Crystals that contain tungsten, with calculated bulk modulus and shear modulus

The table below gives bulk modulus and shear modulus for 11 crystals that contain tungsten, calculated with MACE-MPA-0 using MACE.

```
crystal            bulk modulus (GPa)  shear modulus (GPa)
WSnS4 (Imma)                     36.4                23.02
ZrWBi2O8 (C2)                    91.6                43.83
WAs2 (I4/mmm)                   141.3                29.44
HfWGeC (R3m)                    162.4                62.69
WSiC2 (P3m1)                    165.5                84.12
Al5CuWMo (P4/mmm)               172.3                76.83
ZrTaNb2W2 (Pmma)                184.5                66.90
VWSi4 (F222)                    245.2               163.13
W5Si9Ge (Fmm2)                  297.9               193.66
TaW7 (Cmmm)                     352.0               136.52
FeCoW4B4 (C2/m)                 390.1               203.77
```

The highest shear modulus here is that of FeCoW4B4, 203.77 GPa, and the lowest is that of WSnS4, 23.02 GPa. As a rule, the shear modulus is higher where the bulk modulus is higher. This is a tendency, not a strict law. ZrTaNb2W2 and WSiC2 go against this tendency. ZrTaNb2W2 has the higher bulk modulus of the two (184.5 GPa against 165.5 GPa), yet its shear modulus (66.90 GPa) is lower than that of WSiC2 (84.12 GPa). On average, the shear modulus is 146.97 GPa for the 3 crystals that contain silicon, and 80.38 GPa for the rest.